For 10 point defects in crystals that contain carbon, the maximum shift of a host atom and outward shift of the neighbours were computed at the GFN1-xTB level with tblite 0.8.0. The table gives the results.

| crystal | crystal structure | defect | max. shift of a host atom (Å) | mean outward shift of neighbours (Å) |
|---|---|---|---|---|
| Ti6CN5 | P2/m | C-on-N antisite (site 3 of 3), cell of 24 atoms | 0.027 | 0.00 |
| Ti4C3N | R-3m | N-on-C antisite (site 2 of 2), cell of 32 atoms | 0.014 | 0.00 |
| Si2GeC | R3m | Ge-on-Si antisite (4-fold site), +0.5% biaxial strain in the (0001) plane, cell of 28 atoms | 0.060 | 0.06 |
| Si3Ge5C4 | Pm | Si-on-C antisite (site 3 of 4), cell of 24 atoms | 0.409 | 0.25 |
| V2C | CdI2 type | V vacancy, +2.25% biaxial strain in the (0001) plane, cell of 26 atoms | 0.073 | 0.07 |
| V4C3N | Pm-3m | V vacancy (next to 4 C and 2 N), cell of 31 atoms | 0.080 | 0.04 |
| GeC | Imm2 | Ge vacancy (site 2 of 3), cell of 29 atoms | 0.251 | 0.24 |
| Ti2CN | R-3m | C-on-N antisite, +1.5% biaxial strain in the (0001) plane, cell of 28 atoms | 0.030 | 0.00 |
| Ti4VCrC4 | C2/m | Cr-on-Ti antisite (site 1 of 2), cell of 30 atoms | 0.058 | -0.03 |
| Ti4CN3 | R-3m | C vacancy, cell of 31 atoms | 0.029 | -0.03 |

Crystals with a larger outward shift of the neighbours mostly have a larger maximum shift of a host atom as well. Compare the C-on-N antisite in Ti6CN5 and the Cr-on-Ti antisite in Ti4VCrC4: the outward shift of the neighbours is 0.00 Å for the C-on-N antisite in Ti6CN5 and -0.03 Å for the Cr-on-Ti antisite in Ti4VCrC4, while the maximum shift of a host atom is 0.027 Å and 0.058 Å. Against the tendency, the maximum shift of a host atom of the C-on-N antisite in Ti6CN5 is smaller.